For 12 crystals of space group C2/m that contain nitrogen, band gaps as calculated with PBEsol using ABINIT. Mean atomic mass follows from the formula, not from the calculations.

\begin{tabular}{lrr}
\hline
crystal & mean atomic mass (u) & band gap (eV) \\
\hline
Al5GaN6 & 24.06 & 3.6 \\
Al10GaInN12 & 25.94 & 3.4 \\
Al5InN6 & 27.81 & 3.3 \\
ScAlInN3 & 38.13 & 1.9 \\
Sc2InN3 & 41.13 & 0.8 \\
ZrTiN2 & 41.78 & 0.0 \\
AlGaInN3 & 42.26 & 1.4 \\
YSc2InN4 & 43.71 & 0.9 \\
Y3ScGa2N6 & 44.60 & 0.8 \\
ScGaIn4N6 & 54.83 & 0.5 \\
Zr2HfSn3N8 & 59.22 & 0.0 \\
WN & 98.92 & 0.0 \\
\hline
\end{tabular}

For the 5 crystals that contain aluminium, the mean band gap is 2.7 eV, compared with 0.4 eV for the rest. Where band gap is larger, mean atomic mass is mostly lower. For Y3ScGa2N6 the band gap is larger than for ZrTiN2 (0.8 eV, 0.0 eV), but the mean atomic mass is higher (44.60 u, 41.78 u). A further exception: although the band gap of AlGaInN3 (1.4 eV) is larger than that of Sc2InN3 (0.8 eV), the mean atomic mass of AlGaInN3 (42.26 u) is higher than that of Sc2InN3 (41.13 u).